**Distance to the site's neighbours, substitution energy and change in volume per atom for a set of indium-doped crystals**

For 11 indium-doped crystals, the table gives distance to the site's neighbours, substitution energy and change in volume per atom. The values come from PBEsol calculations that I run in GPAW.

```json
[
  {"crystal": "Li5Tl2", "crystal structure": "R-3m", "defect": "In-doped, cell of 28 atoms", "mean distance to neighbours (Å)": 3.052, "substitution energy (eV)": -0.058, "change in volume (%)": -0.152},
  {"crystal": "Ge7C", "crystal structure": "P3m1", "defect": "In-doped, cell of 32 atoms", "mean distance to neighbours (Å)": 2.168, "substitution energy (eV)": 0.967, "change in volume (%)": 1.261},
  {"crystal": "GaAlAs2", "crystal structure": "P-4m2", "defect": "In-doped, cell of 32 atoms", "mean distance to neighbours (Å)": 2.602, "substitution energy (eV)": 0.264, "change in volume (%)": 1.211},
  {"crystal": "Cu2ZnSnS4", "crystal structure": "I-42m", "defect": "In-doped, cell of 32 atoms", "mean distance to neighbours (Å)": 2.461, "substitution energy (eV)": -0.311, "change in volume (%)": -0.111},
  {"crystal": "Si2Ge3Sn", "crystal structure": "Cm", "defect": "In-doped, cell of 24 atoms", "mean distance to neighbours (Å)": 2.558, "substitution energy (eV)": 0.318, "change in volume (%)": -0.455},
  {"crystal": "Si7Ge9", "crystal structure": "P3m1", "defect": "In-doped, cell of 48 atoms", "mean distance to neighbours (Å)": 2.550, "substitution energy (eV)": 0.870, "change in volume (%)": 0.853},
  {"crystal": "Ge6SnC", "crystal structure": "P3m1", "defect": "In-doped, cell of 32 atoms", "mean distance to neighbours (Å)": 2.356, "substitution energy (eV)": -0.072, "change in volume (%)": -0.191},
  {"crystal": "SrZn2P2", "crystal structure": "P-3m1", "defect": "In-doped, cell of 30 atoms", "mean distance to neighbours (Å)": 2.561, "substitution energy (eV)": 1.101, "change in volume (%)": 1.946},
  {"crystal": "SiGe", "crystal structure": "zinc blende", "defect": "In-doped, cell of 32 atoms", "mean distance to neighbours (Å)": 2.559, "substitution energy (eV)": 0.676, "change in volume (%)": 1.604},
  {"crystal": "Cu2ZnSnSe4", "crystal structure": "I-42m", "defect": "In-doped, cell of 32 atoms", "mean distance to neighbours (Å)": 2.590, "substitution energy (eV)": -0.370, "change in volume (%)": -0.248},
  {"crystal": "CdS", "crystal structure": "Imm2", "defect": "In-doped, −1% biaxial strain in the (110) plane, cell of 32 atoms", "mean distance to neighbours (Å)": 2.509, "substitution energy (eV)": 0.756, "change in volume (%)": 0.800}
]
```

- Sorting by substitution energy does not bring the distance to the site's neighbours into any clear order in this set.
- Averaged over the crystals that contain germanium, 5 in all, the distance to the site's neighbours is 2.438 Å. For the rest it is 2.629 Å.
- The distance to the site's neighbours is largest for In-doped Li5Tl2, at 3.052 Å, and smallest for In-doped Ge7C, at 2.168 Å.